### Computed volume per atom and bulk modulus for crystals of space group P-6

For 13 crystals of space group P-6, the volume per atom and bulk modulus given below were obtained from PET-OMat-S calculations carried out in UPET 0.3.1.

| crystal | volume per atom (Å³) | bulk modulus (GPa) |
|---|---|---|
| TiCrN2 | 9.55 | 237.2 |
| NbVC2 | 11.12 | 234.1 |
| Ru6SiGe2 | 14.31 | 214.4 |
| Ti3Si3N8 | 12.33 | 179.9 |
| Pd3Pt3SiGe2 | 15.48 | 173.4 |
| Mn3Ru3AsP2 | 13.61 | 172.1 |
| Cr6SiSnB | 12.30 | 159.7 |
| Fe6As2P | 12.05 | 159.7 |
| Hf3ZnGa3Co2 | 15.86 | 135.3 |
| Hf6AlBSb | 19.52 | 121.0 |
| Zr6SiSnB | 19.79 | 116.7 |
| Si3Ge3P8 | 22.97 | 59.3 |
| La3Mg3Ga2Tl | 26.83 | 46.6 |

A higher bulk modulus is, for most entries, accompanied by a smaller volume per atom. Ru6SiGe2 and Fe6As2P run counter to this tendency. With 214.4 GPa, Ru6SiGe2 has a higher bulk modulus than Fe6As2P with 159.7 GPa, but a larger volume per atom: 14.31 Å³ compared with 12.05 Å³. Pd3Pt3SiGe2 and Cr6SiSnB form another such case. With 173.4 GPa, Pd3Pt3SiGe2 has a higher bulk modulus than Cr6SiSnB with 159.7 GPa, but its volume per atom is larger, at 15.48 Å³ against 12.30 Å³. The highest bulk modulus in the table belongs to TiCrN2 (237.2 GPa), the lowest bulk modulus to La3Mg3Ga2Tl (46.6 GPa).